For 7 sheets that contain molybdenum, I calculated energy above the bulk and minimum direct gap with PBE+D3(BJ) in VASP, and the table collects them.

```
crystal,form,energy above the bulk (J/m²),minimum direct gap (eV)
Mo3TeSe4S,2 layers,0.57,1.2
W2Mo2SeS7,single layer,0.54,1.7
ZrMoTeO8,2 layers,0.50,3.2
WMoTeS3,2 layers,0.64,0.9
V2MoSiO10,2 layers,0.52,1.8
Mo3Te2Se3S,2 layers,0.54,1.3
W4MoS10,2 layers,0.57,1.6
```

- In general, a higher energy above the bulk goes with a smaller minimum direct gap in this table.
- Against the tendency, W4MoS10 and Mo3Te2Se3S stand the other way round in minimum direct gap: W4MoS10 has the higher energy above the bulk (0.57 J/m² vs. 0.54 J/m²), but a minimum direct gap of 1.6 eV, which is larger than 1.3 eV.
- Of all entries, WMoTeS3 shows the highest energy above the bulk, 0.64 J/m², and ZrMoTeO8 the lowest, 0.50 J/m².
- Averaged over the 3 crystals that contain tungsten, the energy above the bulk is 0.58 J/m², compared with 0.53 J/m² for the rest.